Using PBEsol in VASP 6.6.1, I worked out the effective electron mass, volume per atom and minimum direct gap for 12 crystals of space group Cm, and these calculated values make up the table below.

```
crystal        electron mass (mₑ)  volume per atom (Å³)  minimum direct gap (eV)
Sc3Al2BN6                    0.84                  12.0                    2.433
Al2AsN                       0.19                  15.7                    1.649
Mg3PbTe2Se2                  0.25                  30.8                    2.052
Cd7HgS8                      0.10                  24.9                    0.849
AlInSe3                      0.14                  24.0                    1.091
Mg5Zn3Se4S4                  0.19                  22.9                    1.808
Al2In3BN6                    0.17                  12.0                    0.902
Al3InSn2O8                   0.33                  13.5                    1.670
LaY3Si6N8O6                  0.70                  12.0                    3.299
Zn5Te4Se                     0.08                  26.8                    1.081
Cd6TeSe5                     0.05                  29.2                    0.309
Al3GaIn2As3P3                0.10                  23.2                    1.260
```

The effective electron mass ranges from 0.05 mₑ for Cd6TeSe5 up to 0.84 mₑ for Sc3Al2BN6. In most cases a larger minimum direct gap goes with a larger effective electron mass. One exception concerns Al3GaIn2As3P3 and Al2In3BN6. The minimum direct gap is larger for Al3GaIn2As3P3 (1.260 eV) than for Al2In3BN6 (0.902 eV), while the effective electron mass of Al3GaIn2As3P3, at 0.10 mₑ, is smaller than that of Al2In3BN6, at 0.17 mₑ. Taking the 4 crystals that contain nitrogen on their own gives a mean effective electron mass of 0.47 mₑ, while the rest of the table averages 0.15 mₑ.